For 6 crystals that contain oxygen, the table lists effective electron mass, effective hole mass and minimum direct gap. These are calculated values, obtained with HSE06 in the unnamed code. The structures had already been relaxed with r2SCAN+rVV10 before any of these calculations.

| crystal | electron mass (mₑ) | hole mass (mₑ) | minimum direct gap (eV) |
|---|---|---|---|
| CuCNO (Cm) | 1.4 | 3.0 | 4.370 |
| NiPtO4 (P-3m1) | 1.1 | 2.2 | 1.585 |
| AgCNO (Cm) | 0.9 | 1.4 | 3.745 |
| CO2 (rutile) | 0.7 | 2.9 | 8.953 |
| NaCNO (Cm) | 0.6 | 2.4 | 6.219 |
| PbO (P6_3mc) | 0.5 | 1.2 | 2.825 |

There is a general tendency for the effective hole mass to be larger where the minimum direct gap is larger. The trend breaks down for AgCNO and NiPtO4. Although AgCNO has the larger minimum direct gap of the two (3.745 eV and 1.585 eV), its effective hole mass is smaller than that of NiPtO4 (1.4 mₑ and 2.2 mₑ).